### Worked example: the effective electron mass and band gap of crystals that contain oxygen

The following table gives calculated values for the effective electron mass and band gap of 10 crystals that contain oxygen. The calculations were carried out in GPAW with r2SCAN+D3(BJ). The geometry of each crystal was fixed in advance by a relaxation with PBE. Only the mean atomic mass is not a calculated quantity here, as it follows from the formula. These results do not settle whether each crystal can be made in practice. Some of the crystals considered here exist only on paper.

| crystal | structure | mean atomic mass (u) | electron mass (mₑ) | band gap (eV) |
|---|---|---|---|---|
| MgZn2CdO4 | Pm | 41 | 0.213 | 1.15 |
| AlInO3 | R3c | 38 | 0.301 | 2.89 |
| Li4H3BrO3 | P2_1/m | 14 | 0.543 | 5.13 |
| InP3O9 | Cc | 27 | 0.601 | 5.11 |
| KNaO | half-Heusler | 26 | 0.386 | 2.12 |
| Si2CO6 | C222 | 18 | 0.532 | 6.59 |
| ZnGa4CdO8 | C2/m | 42 | 0.210 | 1.28 |
| GaP3O9 | Cc | 24 | 0.556 | 5.55 |
| MgZnAl4O8 | F-43m | 23 | 0.371 | 5.01 |
| Li8H6BrClO6 | Pm | 12 | 0.572 | 5.17 |

There is a general tendency for the band gap to be larger where the effective electron mass is larger. Not every crystal fits this picture. For InP3O9 the effective electron mass is 0.601 mₑ, which is larger than the 0.532 mₑ of Si2CO6, but for Si2CO6 the band gap is 6.59 eV, and that of InP3O9, 5.11 eV, is smaller. It is useful to divide the table into two groups. For the 3 crystals that contain zinc, the mean effective electron mass is 0.265 mₑ. For the other crystals it is 0.499 mₑ.